### Log entry: maximum zone-centre phonon frequency without LO shift, density of states near the Fermi level, minimum optical phonon frequency and volume per atom of crystals of space group P4/mmm

Calculated values, PBE in the unnamed code: maximum zone-centre phonon frequency without LO shift, density of states near the Fermi level, minimum optical phonon frequency and volume per atom for 7 crystals of space group P4/mmm, one row per crystal.

\begin{tabular}{lrrrr}
\hline
crystal & max. phonon at Γ, no LO shift (cm⁻¹) & DOS within 0.2 eV of the Fermi level (states/eV per atom) & min. optical phonon at Γ (cm⁻¹) & volume per atom (Å³) \\
\hline
GaInTe2 & 114.52 & 0.5 & 35 & 28.73 \\
GaInS2 & 230.97 & 0.4 & 54 & 20.89 \\
ZrNbPb2O6 & 641.18 & 0.4 & -76 & 14.17 \\
CoIrSi4 & 392.26 & 0.4 & 130 & 14.17 \\
Al2RhRu & 370.12 & 0.4 & 138 & 13.51 \\
CoWSi2 & 404.53 & 0.6 & 48 & 12.74 \\
TaVC2 & 677.62 & 0.5 & 197 & 10.26 \\
\hline
\end{tabular}

Of all rows, GaInTe2 shows the largest volume per atom, at 28.73 Å³. The smallest volume per atom belongs to TaVC2, at 10.26 Å³. Crystals with a larger volume per atom mostly have a lower maximum zone-centre phonon frequency without LO shift, though not in every case. Compare ZrNbPb2O6 and Al2RhRu. The volume per atom of ZrNbPb2O6 is larger (14.17 Å³ against 13.51 Å³), and still its maximum zone-centre phonon frequency without LO shift is higher (641.18 cm⁻¹ against 370.12 cm⁻¹). I have written imaginary phonon frequencies as negative values in the table. A structure with any of them is not stable in this form.